The table lists the interlayer binding energy and minimum direct gap of 6 sheets that contain selenium, calculated with r2SCAN+rVV10 in VASP 6.6.1.

| crystal | form | binding energy of the two layers (J/m²) | minimum direct gap (eV) |
|---|---|---|---|
| Ge2BiSbSe5 | parallel, Se over Se | 0.18 | 0.739 |
| BiSbTe2Se | turned 180°, Te over Te | 0.17 | 0.962 |
| PtSe2 | parallel, Se over Pt | 0.29 | 1.343 |
| PtSeS | turned 180°, Se over Se | 0.33 | 1.380 |
| ZrSeS | turned 180°, S over Se | 0.17 | 1.484 |
| InSe | parallel, Se over a hollow | 0.23 | 1.519 |

The largest minimum direct gap in the table belongs to InSe (1.519 eV), the smallest minimum direct gap to Ge2BiSbSe5 (0.739 eV). Neither a rising nor a falling trend of the interlayer binding energy with the minimum direct gap can be identified in these data.